Band gaps across a set of crystals of two elements

For 9 crystals of two elements I calculated the band gaps with PBE0, using the unnamed plane-wave code. The results are in the table. The mean atomic mass was not a result of the calculations but followed from the formula.

| crystal | structure | band gap (eV) | mean atomic mass (u) |
|---|---|---|---|
| ScAl3 | Cu3Au type | 0.0 | 31 |
| RbAu | CsCl type | 0.9 | 141 |
| PbF2 | fluorite | 6.5 | 82 |
| Be2C | antifluorite | 2.6 | 10 |
| TlF | Pbcm | 4.5 | 112 |
| CoSb3 | skutterudite | 1.2 | 106 |
| AlP | wurtzite | 3.4 | 29 |
| Si5Ge | P3m1 | 1.9 | 36 |
| GeTe | R3m | 1.2 | 100 |

PbF2 had the largest band gap in the table (6.5 eV), and ScAl3 had the smallest band gap (0.0 eV). In this table the band gap and the mean atomic mass showed no clear relation.